**The mean nearest-neighbour distance and surface energy of films that contain boron**

In the table, 6 films that contain boron appear with their mean nearest-neighbour distance and surface energy. Each value was calculated with SevenNet-0+D3(BJ) in SevenNet.

```
crystal        crystal structure    film  mean nearest-neighbour distance (Å)  surface energy (J/m²)
BPS4(100)                    I-4  10.6 Å                                1.930                  0.568
Ca3BN3(110)               P4/mmm  12.5 Å                                1.887                  0.771
B2SbAs(11-20)               P3m1   7.1 Å                                2.092                  1.158
BP(10-10)               wurtzite  13.9 Å                                1.921                  1.574
LiGeBO4(100)                 I-4   9.0 Å                                1.578                  1.645
SrB6(110)                  Pm-3m  14.8 Å                                1.881                  2.626
```

The highest surface energy in the table belonged to SrB6(110), at 2.626 J/m², while BPS4(100) had the lowest surface energy, at 0.568 J/m². When the crystals were compared by surface energy and by mean nearest-neighbour distance, a higher surface energy was mostly matched by a smaller mean nearest-neighbour distance. This did not hold for B2SbAs(11-20) and BPS4(100). Although the surface energy was higher for B2SbAs(11-20) (1.158 J/m²) than for BPS4(100) (0.568 J/m²), the mean nearest-neighbour distance of B2SbAs(11-20) (2.092 Å) was larger than that of BPS4(100) (1.930 Å).